# Computed effective electron mass and band gap for a set of crystals of four elements

Calculations with PBEsol+U in VASP provided the effective electron mass and band gap of 17 crystals of four elements, which are presented in the following table. The crystal structures used in these calculations had previously been relaxed with PBEsol. It should be kept in mind that such calculations do not show whether every one of these crystals can be synthesised. Some are known only on paper.

```
crystal             electron mass (mₑ)  band gap (eV)
LuAl2GaO6 (Cm)                    0.35            3.1
Sr2ScNbO6 (P4/mmm)                0.62            2.4
NaLiCo2O4 (R-3m)                  1.31            2.3
TiSnPb2O6 (P4mm)                  0.45            2.3
SrCaTi2O6 (P4/mmm)                0.58            2.2
MgZn2CdS4 (P3m1)                  0.19            1.8
MgZnAl4Se8 (F-43m)                0.42            1.7
Mg3Zn2CdO6 (Cm)                   0.27            1.7
MgCd3SeS3 (R3m)                   0.14            1.3
MgZnCd2Te4 (I-4)                  0.10            1.3
MgZnCd2Se4 (I-4)                  0.11            1.2
NaAuRe2O8 (I-4)                   0.71            1.2
CuAuRe2O8 (I-4)                   0.85            1.1
Mn2MoSiO7 (Cm)                    2.16            1.0
Zr2HfTiS8 (P-42m)                 0.28            0.7
Ba2HfPbO6 (P4/mmm)                0.19            0.5
Zr2HfTiSe8 (P-42m)                0.19            0.3
```

Within this set, the effective electron mass offers no reliable guide to the band gap. Of the crystals in the table, 3 contain hafnium. Their band gap averages 0.5 eV, against 1.8 eV for the others.